Calculated surface energy and band gap of films that contain chlorine

The table below lists the surface energy and band gap of 19 films that contain chlorine, as calculated with LDA in GPAW.

```
crystal          crystal structure    film  surface energy (J/m²)  band gap (eV)
YClO(101)                   P4/nmm   6.6 Å                   1.24          4.311
CaMoS2Cl(100)                I-4m2   5.7 Å                   0.71          0.000
Ba2PCl(11-20)                 R-3m   9.1 Å                   0.68          1.009
Os2P2NCl(010)                   Pc  16.8 Å                   0.63          0.000
NaTiAsCl(11-20)                R3m   3.5 Å                   0.51          0.000
Li2LuCl5(100)                 I4/m   8.1 Å                   0.50          3.432
LiCl(110)                rock salt  16.1 Å                   0.47          5.045
K2BrCl(10-10)                 R-3m   7.6 Å                   0.41          2.571
Na2BrCl(11-20)                R-3m   8.0 Å                   0.39          3.888
TiBrCl(100)                 P4/nmm   4.4 Å                   0.35          0.000
Cs2ICl(10-10)                 R-3m  10.1 Å                   0.30          3.090
K2ICl(11-20)                  R-3m   9.1 Å                   0.27          3.642
CsCl(110)                CsCl type  16.8 Å                   0.24          4.583
KAuCl4(100)                 I4/mcm   3.5 Å                   0.18          1.842
RbKCl2(110)                 P4/mmm   9.4 Å                   0.17          4.822
CsICl2(11-20)                 R-3m  15.0 Å                   0.14          1.945
Cs2GeCl6(111)                Fm-3m  22.8 Å                   0.13          1.937
Cs2SnCl6(111)                Fm-3m  17.3 Å                   0.12          2.484
Cs2TeCl6(111)                Fm-3m  11.6 Å                   0.12          2.428
```

The band gap and the surface energy show no discernible correlation here.